For this exercise, the band gap and ionisation energy of 18 films that contain oxygen were calculated with AM05, using SIESTA, and collected in the table below.

```
crystal,crystal structure,film,band gap (eV),ionisation energy (eV)
Cu2O(111),Pn-3m,4.9 Å,0.77,5.226
Ta2O5(010),Cmmm,19.7 Å,0.81,5.306
In2O3(10-11),R-3c,9.2 Å,0.82,6.296
ZnO(10-10),–,"8 Å, O at the surface",1.23,5.896
GeO2(0001),P3_221,5.7 Å,1.89,8.072
NbCuO3(100),C2/m,5.1 Å,1.92,6.195
RbLaO2(11-20),R-3m,5.6 Å,1.97,2.327
Ga2O3(100),–,"12 Å, Ga at the surface",2.01,7.068
AgAsO2(001),C2,6.3 Å,2.36,5.044
AlGa3O6(100),–,"12 Å, Al at the surface",2.36,6.799
TiSnO4(100),I-4m2,7.8 Å,2.43,7.013
Ta2ZnO6(001),P4_2/mnm,13.7 Å,2.44,7.022
NaHO(010),P2_1/m,10.1 Å,3.06,3.881
LaLuO3(11-20),P3m1,3.7 Å,3.35,4.255
SiO2(0001),P3_121,10.9 Å,3.75,8.426
LiTaO3(11-20),R-3,5.3 Å,4.02,6.954
RbReO4(001),I4_1/a,6.5 Å,4.29,7.241
CsClO3(11-20),R3m,12.7 Å,4.91,6.180
```

In this table, the band gap and the ionisation energy showed no clear relation to each other. At one end of the range stood SiO2(0001), with an ionisation energy of 8.426 eV, the highest ionisation energy in the table. At the other end stood RbLaO2(11-20), with 2.327 eV.